The table below gives the maximum gap near the Fermi level and maximum atomic spin moment of 10 point defects in crystals that contain tin. All values come from rSCAN calculations carried out in VASP. The crystal structures used here come from an earlier relaxation with PBEsol.

| crystal | crystal structure | defect | max. gap near the Fermi level (eV) | max. spin moment of an atom (μB) |
|---|---|---|---|---|
| CdSnO3 | C2/m | Sn vacancy, cell of 29 atoms | 0.60 | 0.88 |
| GeSnO4 | Pmn2_1 | Sn vacancy, cell of 23 atoms | 0.88 | 0.64 |
| SnSiO4 | Cmmm | Si vacancy, +0.8% biaxial strain in the (001) plane, cell of 23 atoms | 2.34 | 0.55 |
| Ge3SnO8 | Immm | Ge vacancy (site 2 of 2), cell of 35 atoms | 1.63 | 0.52 |
| SnF2 | P4_12_12 | In-doped, cell of 24 atoms | 1.51 | 0.45 |
| SiGe2SnO8 | C2 | Al-doped, cell of 24 atoms | 3.34 | 0.28 |
| Si2Ge3SnN8 | Pm | In-doped, cell of 28 atoms | 1.99 | 0.26 |
| Mg2SiSnO6 | R3 | Mg-on-Sn antisite, cell of 40 atoms | 4.14 | 0.22 |
| Ba2TiSnO6 | Amm2 | Ba vacancy, cell of 29 atoms | 2.50 | 0.16 |
| Rb2SnCl6 | Fm-3m | Rb vacancy, cell of 35 atoms | 2.91 | 0.04 |

For the maximum atomic spin moment, the Sn vacancy in CdSnO3 marks the upper end of the table at 0.88 μB, and the Rb vacancy in Rb2SnCl6 marks the lower end at 0.04 μB. The maximum atomic spin moment and the maximum gap near the Fermi level largely run against each other: where the maximum atomic spin moment is larger, the maximum gap near the Fermi level is usually smaller. Compare the Si vacancy in SnSiO4 with In-doped SnF2. The maximum atomic spin moment of the Si vacancy in SnSiO4 is larger (0.55 μB against 0.45 μB), while its maximum gap near the Fermi level is larger (2.34 eV against 1.51 eV).